# Longitudinal speed of sound, transverse speed of sound and band gap for a set of crystals that contain bromine

This table holds calculated longitudinal speed of sound, transverse speed of sound and band gap for 16 crystals that contain bromine. The method is LDA, the program SIESTA.

| crystal | structure | longitudinal speed of sound (km/s) | transverse speed of sound (km/s) | band gap (eV) |
|---|---|---|---|---|
| Zn2AsBr | P3m1 | 3.4 | 1.562 | 0.0 |
| Zn2PBr | P3m1 | 3.9 | 1.869 | 0.0 |
| Sn2SbBr | P-6m2 | 3.3 | 1.703 | 0.0 |
| Ba2LiBrO6 | Fm-3m | 5.6 | 3.199 | 0.2 |
| Mg2PBr | R3m | 4.4 | 2.064 | 0.3 |
| Ba2NaBrO6 | Fm-3m | 5.7 | 3.303 | 0.5 |
| InSb2BrO4 | P4/mmm | 4.8 | 2.624 | 0.7 |
| CuBr | zinc blende | 3.7 | 1.359 | 0.9 |
| Cu4Br3Cl | P-43m | 3.8 | 1.375 | 1.0 |
| Cu2BrCl | P-4m2 | 4.0 | 1.419 | 1.0 |
| Cu4BrCl3 | P-43m | 4.1 | 1.409 | 1.0 |
| KBa2BrO6 | Fm-3m | 5.4 | 2.957 | 1.4 |
| Mg4AsBr3Cl2 | P-62m | 4.1 | 1.809 | 2.2 |
| KMgHBr2 | Pmmm | 4.2 | 2.407 | 3.9 |
| Li6BrClO2 | P4/mmm | 6.6 | 4.060 | 4.6 |
| Li6IBrCl4 | Cmmm | 4.7 | 2.804 | 5.2 |

The longitudinal speed of sound is highest for Li6BrClO2 and lowest for Sn2SbBr, at 6.6 km/s and 3.3 km/s. Crystals with a higher longitudinal speed of sound mostly have a higher transverse speed of sound as well. Cu4Br3Cl and Sn2SbBr run against this: Cu4Br3Cl has the higher longitudinal speed of sound (3.8 km/s against 3.3 km/s), yet its transverse speed of sound is lower (1.375 km/s against 1.703 km/s). For the 5 crystals that contain oxygen, the mean longitudinal speed of sound is 5.6 km/s. For the rest it is 4.0 km/s.